For 8 crystals of space group P-31m that contain oxygen we calculated the refractive index and lattice parameter a with r2SCAN, using the unnamed code, and the results are collected in the table below.

```
crystal	long-wavelength refractive index	a (Å)
CaSb2O6	1.833	5.2568
PbSb2O6	2.020	5.3177
ThHf2O6	2.045	5.4424
SrBi2O6	2.013	5.5713
ThSn2O6	1.982	5.3641
SrAs2O6	1.807	4.8712
SrSb2O6	1.800	5.2910
ThZr2O6	2.083	5.4917
```

There is a general tendency for the refractive index to be higher where the lattice parameter a is larger. SrBi2O6 and ThHf2O6 run against this tendency. Although the lattice parameter a of SrBi2O6 is larger, 5.5713 Å as against 5.4424 Å, its refractive index (2.013) is lower than that of ThHf2O6 (2.045).